**Comparing distance to the site's neighbours, change in volume per atom and density of states near the Fermi level across cadmium-doped crystals**

Each row of the table is one of 10 cadmium-doped crystals. The columns hold distance to the site's neighbours, change in volume per atom and density of states near the Fermi level, and these were computed in the unnamed code with HSE06.

<table>
<tr><th>crystal</th><th>crystal structure</th><th>defect</th><th>mean distance to neighbours (Å)</th><th>change in volume (%)</th><th>DOS within 0.4 eV of the Fermi level (states/eV per atom)</th></tr>
<tr><td>TiSi</td><td>Pnma</td><td>Cd-doped, cell of 32 atoms</td><td>2.683</td><td>2.222</td><td>0.336</td></tr>
<tr><td>WN</td><td>WC type</td><td>Cd-doped, cell of 36 atoms</td><td>2.334</td><td>2.113</td><td>0.290</td></tr>
<tr><td>AlCo</td><td>CsCl type</td><td>Cd-doped, cell of 32 atoms</td><td>2.528</td><td>2.047</td><td>0.161</td></tr>
<tr><td>AlPd</td><td>P2_13</td><td>Cd-doped, cell of 32 atoms</td><td>2.723</td><td>1.528</td><td>0.262</td></tr>
<tr><td>TiAlCu2</td><td>Heusler</td><td>Cd-doped, cell of 32 atoms</td><td>2.671</td><td>1.101</td><td>0.309</td></tr>
<tr><td>NbAlRu2</td><td>Heusler</td><td>Cd-doped, cell of 32 atoms</td><td>2.726</td><td>1.049</td><td>0.167</td></tr>
<tr><td>TiAg</td><td>P4/nmm</td><td>Cd-doped, cell of 32 atoms</td><td>2.956</td><td>0.475</td><td>0.342</td></tr>
<tr><td>TiAu</td><td>P4/nmm</td><td>Cd-doped, cell of 32 atoms</td><td>3.000</td><td>0.461</td><td>0.365</td></tr>
<tr><td>Ti2In5</td><td>P4/mbm</td><td>Cd-doped, cell of 28 atoms</td><td>3.054</td><td>0.060</td><td>0.513</td></tr>
<tr><td>Ti3In</td><td>P6_3/mmc</td><td>Cd-doped, cell of 24 atoms</td><td>2.934</td><td>-0.057</td><td>0.739</td></tr>
</table>

Compare the columns for density of states near the Fermi level and distance to the site's neighbours. Where the density of states near the Fermi level is higher, the distance to the site's neighbours is mostly larger too. Not every pair fits. Compare Cd-doped TiAlCu2 (density of states near the Fermi level 0.309 states/eV per atom, distance to the site's neighbours 2.671 Å) with Cd-doped NbAlRu2 (density of states near the Fermi level 0.167 states/eV per atom, distance to the site's neighbours 2.726 Å). The density of states near the Fermi level is higher for Cd-doped TiAlCu2, and yet the distance to the site's neighbours is smaller. The 6 crystals that contain titanium have a mean density of states near the Fermi level of 0.434 states/eV per atom. For the rest, the mean is 0.220 states/eV per atom. The highest density of states near the Fermi level in this set belongs to Cd-doped Ti3In, and the lowest density of states near the Fermi level belongs to Cd-doped AlCo. Their values are 0.739 states/eV per atom and 0.161 states/eV per atom.